## Calculated densities of states near the Fermi level of crystals of three elements

The following table contains densities of states near the Fermi level for 13 crystals of three elements. The values were calculated with Elk 10.4.9 at the RPBE level. The calculations were performed on structures previously relaxed at the PBEsol level. The mean atomic mass given in the table is derived from the formula, not from the calculations.

```
crystal      structure  mean atomic mass (u)  DOS within 0.2 eV of the Fermi level (states/eV per atom)
NiSiC     half-Heusler                    33                                                      0.288
Ti3AlC           Pm-3m                    37                                                      0.572
ZrTi2N3          P-3m1                    38                                                      0.365
Ti3InC           Pm-3m                    54                                                      0.663
LiAlAg2        Heusler                    62                                                      0.269
TiTaB2          P4/mmm                    63                                                      0.333
TiTaC2          P4/mmm                    63                                                      0.294
BaAlSi           P-6m2                    64                                                      0.549
AlCu2Ag        Heusler                    65                                                      0.264
SrAg2Si2        I4/mmm                    72                                                      0.290
Ti3TlC           Pm-3m                    72                                                      0.794
WMoGe4          P4/mmm                    95                                                      0.248
CoAgSn8           C222                   112                                                      0.389
```

Of all entries, the density of states near the Fermi level is highest for Ti3TlC (0.794 states/eV per atom) and lowest for WMoGe4 (0.248 states/eV per atom). For these crystals, the mean atomic mass cannot be judged from the density of states near the Fermi level, as no clear trend is seen.